# A table of densities of states at the Fermi level for crystals that contain silver

Collected here are 6 crystals that contain silver together with their densities of states at the Fermi level, as calculated in FLEUR with PBEsol. Before these calculations, the structures were relaxed with PBE, which is not the method used for the values themselves. The mean atomic mass listed here follows from the formula and is not an outcome of the calculations.

```
crystal,DOS at the Fermi level (states/eV per atom),mean atomic mass (u)
AlAg (Pmmn),0.23,67
Ag2O (CdI2 type),0.68,77
CoAg (R-3m),1.07,83
MgAg3 (P6_3/mmc),0.23,87
Ag2Pd (Immm),0.31,107
Ag3Au3Sn2 (Pm),0.31,144
```

In this table, the density of states at the Fermi level and the mean atomic mass show no clear relation to each other.